# Calculated band gaps for crystals that contain oxygen

We calculate the band gaps of 8 crystals that contain oxygen with PBE0@PBE, running GPAW, and collect the results in this table. Before these calculations, we relax all crystal structures with rev-vdW-DF2. Unlike the other columns, the mean atomic mass follows from the formula rather than from the calculations.

```
crystal  structure  mean atomic mass (u)  band gap (eV)
SiGeO4       P-4m2                    27           5.53
Ge3SO6        Cmcm                    35           4.69
WMoO6       Pmc2_1                    47           3.63
MgSn2O3     P4/nmm                    52           2.43
HgWSeO6    P-42_1m                    62           4.50
PbHClO        C2/m                    65           4.46
SnPbO2        Imma                    89           1.76
SnPbO2        P4mm                    89           1.86
```

- The band gap ranges from 1.76 eV for SnPbO2 (Imma) to 5.53 eV for SiGeO4.
- A larger band gap generally goes with a lower mean atomic mass in this table.
- The tendency does not hold for HgWSeO6 and WMoO6. Although HgWSeO6 has a larger band gap (4.50 eV, against 3.63 eV for WMoO6), its mean atomic mass of 62 u is higher than the 47 u of WMoO6.
- One more exception comes from PbHClO and MgSn2O3. Although PbHClO has the larger band gap, 4.46 eV compared with 2.43 eV, its mean atomic mass of 65 u is higher than the 52 u of MgSn2O3.
- Averaged over the 3 crystals that contain tin, the band gap comes to 2.02 eV. The other crystals give a mean of 4.56 eV.